Crystals of space group P4/mmm that contain silicon: lattice parameter a and Fermi velocity

In the table, 8 crystals of space group P4/mmm that contain silicon are given with their lattice parameter a and Fermi velocity, which were obtained from r2SCAN calculations in VASP.

```
crystal  a (Å)  mean Fermi velocity (×10⁵ m/s)
Nb2SiN   3.381                           5.835
TiTaSi2  3.618                           4.576
TiNbSi2  3.623                           4.134
TaNbSi2  3.628                           5.956
HfTaSi2  3.700                           5.408
ZrTaSi2  3.722                           5.006
MnSi2    3.828                           5.442
HfNiSi2  3.880                           5.371
```

For TaNbSi2, a Fermi velocity of 5.956 ×10⁵ m/s is calculated, which is the highest in the table. The lowest Fermi velocity is that of TiNbSi2, 4.134 ×10⁵ m/s. When the Fermi velocity and the lattice parameter a are compared across the table, no consistent relation is found.